Table of calculated mean nearest-neighbour distance and density of states near the Fermi level: films that contain vanadium

This table gives calculated values, not measured ones: the mean nearest-neighbour distance and density of states near the Fermi level of 18 films that contain vanadium, obtained with PBEsol in VASP.

```
crystal         crystal structure                    film  mean nearest-neighbour distance (Å)  DOS within 0.2 eV of the Fermi level (states/eV per atom)
HfVIr6(111)                     –   9 Å, V at the surface                                2.604                                                       1.15
TiV2W(110)                Heusler                   4.3 Å                                2.469                                                       1.67
VNi2(001)                       –  8 Å, Ni at the surface                                2.458                                                       1.42
V2FeRu(110)                P4/mmm                   8.3 Å                                2.415                                                       1.11
VNi3(100)                  I4/mmm                   8.7 Å                                2.413                                                       1.12
VCo2MoSi2(100)             Pmn2_1                   7.1 Å                                2.309                                                       1.05
VS(001)                      Pnma                   8.6 Å                                2.264                                                       0.89
V4GaS8(001)                 F-43m                  14.3 Å                                2.256                                                       0.61
VCuTeO(100)                P4/nmm                   5.4 Å                                2.221                                                       0.47
Ti2VC3(001)                  Immm                  13.5 Å                                2.066                                                       0.37
TaVN(100)                  P4/nmm                   7.6 Å                                2.039                                                       0.75
ZrVWC2(11-20)                 R3m                   6.2 Å                                2.034                                                       0.76
TaVC(11-20)                  P3m1                   7.5 Å                                2.017                                                       0.77
TiVCN(11-20)                  R3m                   4.4 Å                                1.988                                                       0.53
VWCN(11-20)                   R3m                   9.0 Å                                1.984                                                       0.57
ZrVN2(10-10)                 R-3m                   4.5 Å                                1.973                                                       0.65
Ti2VMoN2(100)                Imm2                   6.0 Å                                1.963                                                       1.00
TaVO4(100)                   Cmmm                   9.8 Å                                1.916                                                       0.41
```

Ranking the crystals by density of states near the Fermi level and by mean nearest-neighbour distance gives broadly similar orders, with a higher density of states near the Fermi level usually meaning a larger mean nearest-neighbour distance. The tendency does not hold between Ti2VMoN2(100) and VCuTeO(100): the density of states near the Fermi level is 1.00 states/eV per atom for Ti2VMoN2(100) and 0.47 states/eV per atom for VCuTeO(100), but the mean nearest-neighbour distance is 1.963 Å for Ti2VMoN2(100) and 2.221 Å for VCuTeO(100), so Ti2VMoN2(100) has the smaller mean nearest-neighbour distance. The density of states near the Fermi level ranges from 0.37 states/eV per atom for Ti2VC3(001) to 1.67 states/eV per atom for TiV2W(110). Among the 5 crystals that contain carbon, the mean density of states near the Fermi level is 0.60 states/eV per atom, against 0.95 states/eV per atom for all other entries.